Volume per atom and density for crystals of space group P3m1

Listed: volume per atom and density of 15 crystals of space group P3m1. All values were calculated with rev-vdW-DF2 in VASP 6.6.1.

```
crystal,volume per atom (Å³),density (g/cm³)
ReSnTe4,28.346,7.96
GaIn7WSe7,27.608,6.05
Ti2SbAsTe5,26.631,6.45
Re4Te7Se,25.218,9.42
GeSn3Se5S3,24.156,5.27
TiTeSe,24.151,5.83
ZrHfTi2Se8,23.168,5.96
Ti4TeSe4S3,21.487,4.71
Ti4Se7S,21.124,5.09
Sc2Ge2SeS4,21.122,3.86
WSeS,19.189,8.51
Nb3Ge2Sn3C4,18.580,6.17
TiW3SeS7,18.486,6.76
SnPbC2,18.194,7.98
Si7SnC4,14.038,3.58
```

The density ranges from 3.58 g/cm³ for Si7SnC4 to 9.42 g/cm³ for Re4Te7Se. The density is of no clear help in judging the volume per atom for these crystals. The mean atomic mass in u, divided by the volume per atom in Å³ and multiplied by 1.6605, gives the density in g/cm³.